# Crystals of space group R-3m that contain copper: densities of states near the Fermi level

For 19 crystals of space group R-3m that contain copper, we calculated the densities of states near the Fermi level with PBE in FLEUR MaX-R8.1, and the results are gathered in the table below. The crystal structures were not relaxed with the same method. That step had already been done with PBEsol. Unlike the other columns, the mean atomic mass needs no calculation of the crystal. The formula fixes it.

```
crystal	DOS within 0.2 eV of the Fermi level (states/eV per atom)	mean atomic mass (u)
MgCuO2	1.381	30.0
Al3Cu2	0.318	41.6
Cu2PF	0.325	44.3
Co2Ni2Cu	1.084	59.8
NiCu	0.847	61.1
CoCu	0.921	61.2
Co2Cu3	0.527	61.7
NiCu3	0.511	62.3
CuSbS2	0.162	62.4
LiAl2CuPd4	0.410	68.8
Al2Cu3Ag3	0.271	71.0
ZrCu	1.071	77.4
InCu	0.359	89.2
CuRu3	0.889	91.7
InCuTe2	0.595	108.4
CuSbTe2	0.339	110.1
HfCu	1.113	121.0
CuW	0.610	123.7
CuBi	0.455	136.3
```

In this table, the density of states near the Fermi level and the mean atomic mass show no clear relation to each other. MgCuO2 has the highest density of states near the Fermi level of the table, 1.381 states/eV per atom. At the other end is CuSbS2, with 0.162 states/eV per atom. If we separate out the 3 crystals that contain aluminium, their density of states near the Fermi level averages 0.333 states/eV per atom. For the rest, the average is 0.699 states/eV per atom.